We calculated the elastic constant C33 and Poisson's ratio of 14 crystals of space group P3m1 that contain selenium with SevenNet-0, using SevenNet 0.13.0, and list them in the following table.

| crystal | C33 (GPa) | Poisson's ratio |
|---|---|---|
| Mg6TeSe5 | 69.2 | 0.3260 |
| Zn2Hg2SeS3 | 96.1 | 0.3707 |
| Pb6TeSe5 | 57.9 | 0.4221 |
| MgZnSeS | 89.5 | 0.3262 |
| Zn6TeSeS4 | 106.4 | 0.3357 |
| HgCdSe2 | 63.0 | 0.3860 |
| Hg4TeSe3 | 58.3 | 0.4106 |
| Mg2Cd2TeSe3 | 66.3 | 0.3575 |
| Hg6TeSe5 | 59.9 | 0.4085 |
| Zn3TeSeS | 97.0 | 0.3507 |
| CdSn2Te2Se | 62.6 | 0.3506 |
| Zn6TeSe5 | 95.8 | 0.3371 |
| Cd3HgSeS3 | 77.9 | 0.3710 |
| Cd6TeSe5 | 65.6 | 0.3744 |

A higher elastic constant C33 mostly goes with a lower Poisson's ratio, though not in every case. Compared with Mg6TeSe5, Zn3TeSeS has a higher elastic constant C33 (97.0 GPa versus 69.2 GPa) and yet a higher Poisson's ratio (0.3507 versus 0.3260).

For the 3 crystals that contain magnesium, the mean Poisson's ratio comes to 0.3366. The other crystals average 0.3743. Values of Poisson's ratio range from 0.3260 for Mg6TeSe5 to 0.4221 for Pb6TeSe5.